Results for films with (100) faces: ionisation energy, electron affinity and minimum direct gap

For this report I calculated the ionisation energy, electron affinity and minimum direct gap of 14 films with (100) faces with r2SCAN+D4, using VASP 6.6.1, and the results are collected in the table. Before these calculations, I had relaxed the crystal structures with r2SCAN.

| crystal | crystal structure | film | ionisation energy (eV) | electron affinity (eV) | minimum direct gap (eV) |
|---|---|---|---|---|---|
| NaBF4(100) | Cmcm | 10.2 Å | 9.947 | 0.988 | 9.036 |
| NaHS(100) | P2_1/m | 11.3 Å | 5.168 | 1.508 | 3.661 |
| LaCuSeO(100) | P4/nmm | 8.0 Å | 3.635 | 1.878 | 1.775 |
| NaMgSb(100) | P4/nmm | 11.5 Å | 4.354 | 3.025 | 1.334 |
| InI(100) | Cmcm | 9.5 Å | 5.409 | 3.369 | 2.040 |
| KAgSb2S4(100) | C2 | 17.1 Å | 5.128 | 3.621 | 1.507 |
| AlGaInN3(100) | P2_1 | 9.8 Å | 5.540 | 3.833 | 1.706 |
| Cd2TeSe(100) | P4/nmm | 4.2 Å | 4.955 | 3.987 | 0.967 |
| Ga3Sb2As(100) | I-4m2 | 4.2 Å | 5.011 | 4.009 | 1.002 |
| ZnCd2SeS2(100) | I-4m2 | 8.1 Å | 5.972 | 4.026 | 1.945 |
| Al5As3P2(100) | I-4m2 | 7.9 Å | 5.719 | 4.194 | 2.001 |
| AlGa2P3(100) | C2 | 17.3 Å | 5.667 | 4.225 | 1.442 |
| Al2InSb3(100) | I-4m2 | 6.7 Å | 4.982 | 4.705 | 0.787 |
| MgSb2O6(100) | P4_2/mnm | 9.4 Å | 8.591 | 6.263 | 2.331 |

There is a rough trend in the table. The crystals with a higher ionisation energy usually also have a larger minimum direct gap. I noticed at least one case that does not fit. With 5.011 eV, the ionisation energy of Ga3Sb2As(100) is higher than the 3.635 eV of LaCuSeO(100), but the minimum direct gap of Ga3Sb2As(100) is smaller, at 1.002 eV against 1.775 eV. ZnCd2SeS2(100) and NaHS(100) also do not follow the pattern. With 5.972 eV, ZnCd2SeS2(100) has the higher ionisation energy of the two (NaHS(100) has 5.168 eV), but its minimum direct gap is smaller: 1.945 eV for ZnCd2SeS2(100) and 3.661 eV for NaHS(100). The ionisation energy ranges from 3.635 eV for LaCuSeO(100) to 9.947 eV for NaBF4(100).